We calculated the density, effective electron mass and effective hole mass of 14 crystals that contain boron. The method was PBE+D3(BJ). The program was CP2K 2026.2. The results are collected in the table below.

| crystal | density (g/cm³) | electron mass (mₑ) | hole mass (mₑ) |
|---|---|---|---|
| LuBO3 (R-3c) | 6.8 | 0.47 | 1.323 |
| B2Te5 (I4/m) | 6.0 | 0.36 | 0.328 |
| Ga2InB2N5 (I-4m2) | 5.9 | 0.26 | 0.456 |
| GaCu2BSe4 (I-4) | 5.6 | 0.10 | 0.339 |
| GaBSbAs (R3m) | 5.6 | 0.30 | 0.144 |
| BAs (zinc blende) | 5.2 | 0.29 | 0.235 |
| AlBSbAs (R3m) | 4.6 | 0.32 | 0.220 |
| AlB3As4 (P-6m2) | 3.8 | 0.30 | 0.478 |
| B2PN (P-4m2) | 3.2 | 0.29 | 0.276 |
| BP (zinc blende) | 3.0 | 0.31 | 0.285 |
| BP (R-3m) | 3.0 | 0.35 | 0.269 |
| AlB3N4 (P-6m2) | 2.3 | 0.88 | 2.332 |
| B4PN3 (Pmm2) | 2.3 | 0.59 | 0.451 |
| AlB3P4 (P-6m2) | 2.2 | 0.29 | 0.552 |

Does the density depend on the effective electron mass here? The table gives no clear sign of it. Let us start with the density. LuBO3 has the highest density in the table, at 6.8 g/cm³. AlB3P4 has the lowest, at 2.2 g/cm³. Take the 5 crystals that contain phosphorus. Their density averages 2.7 g/cm³. The other crystals average 5.1 g/cm³.